# Effective electron mass and mean nearest-neighbour distance of crystals of three elements

Here are calculated values for 7 crystals of three elements, covering effective electron mass and mean nearest-neighbour distance, obtained with LDA using VASP. The mean atomic mass in the table is not a calculated result but follows directly from the formula.

```
crystal	electron mass (mₑ)	mean nearest-neighbour distance (Å)	mean atomic mass (u)
Ga5AsP4 (R3m)	0.3	2.343	54.7
PbSnS2 (R3m)	0.4	2.632	97.5
BaZrO3 (cubic perovskite)	0.5	2.253	55.3
MgGe2O4 (Imma)	0.5	1.915	33.4
ZrSiO4 (Amm2)	0.7	1.696	30.6
HfTiO4 (Cmmm)	0.9	1.966	48.4
Zr2SiN4 (Pm)	0.9	1.881	38.1
```

The mean nearest-neighbour distance and the effective electron mass broadly run against each other here: where the first is larger, the second is usually smaller. This does not hold for HfTiO4 and ZrSiO4: the mean nearest-neighbour distance of HfTiO4 is larger (1.966 Å compared with 1.696 Å), but its effective electron mass is larger, 0.9 mₑ against 0.7 mₑ. For MgGe2O4 and Zr2SiN4 the mean nearest-neighbour distance is practically the same (1.915 Å and 1.881 Å), whereas the effective electron mass comes out at 0.5 mₑ and 0.9 mₑ respectively.